# Calculated Young's modulus, bulk modulus and elastic constant C13 for crystals of space group P-3m1

We ran SevenNet-l3i5+D3(BJ) calculations in SevenNet 0.13.0 for 12 crystals of space group P-3m1, and the table gives their Young's modulus, bulk modulus and elastic constant C13. Unlike the other columns, the mean atomic mass comes from the formula and was not calculated.

| crystal | Young's modulus (GPa) | mean atomic mass (u) | bulk modulus (GPa) | C13 (GPa) |
|---|---|---|---|---|
| LuScAl2O6 | 243.03 | 36.99 | 194.6 | 148 |
| AlGaCu2O4 | 172.23 | 35.97 | 170.4 | 110 |
| LaScAl2O6 | 170.06 | 33.38 | 163.0 | 149 |
| GdY2N3 | 259.83 | 62.85 | 161.9 | 91 |
| CeCuSiH | 118.13 | 58.19 | 110.4 | 84 |
| CeCuGeH | 113.79 | 69.33 | 107.7 | 81 |
| ZnAl2SnO6 | 142.16 | 33.40 | 105.7 | 69 |
| LaScF6 | 87.28 | 37.23 | 88.8 | 23 |
| CeCuSnH | 84.81 | 80.85 | 84.7 | 70 |
| Mg3Sb2 | 39.45 | 63.29 | 47.3 | 32 |
| Mg3Bi2 | 27.58 | 98.17 | 46.5 | 37 |
| Hf2Se3S | 55.86 | 104.33 | 37.6 | 14 |

Crystals with a higher bulk modulus mostly have a higher elastic constant C13 as well. An exception appears with LaScF6 (bulk modulus 88.8 GPa, elastic constant C13 23 GPa) and Mg3Bi2 (bulk modulus 46.5 GPa, elastic constant C13 37 GPa): the crystal with the higher bulk modulus, LaScF6, has the lower elastic constant C13.

A close match in bulk modulus does not mean a close elastic constant C13: LaScAl2O6 (163.0 GPa, 149 GPa) and GdY2N3 (161.9 GPa, 91 GPa) show this. The elastic constant C13 ranges from 14 GPa for Hf2Se3S up to 149 GPa for LaScAl2O6. The elastic constant C13 drops steadily along CeCuSiH 84 GPa, CeCuGeH 81 GPa, CeCuSnH 70 GPa, where a single element is replaced by the next one down its group.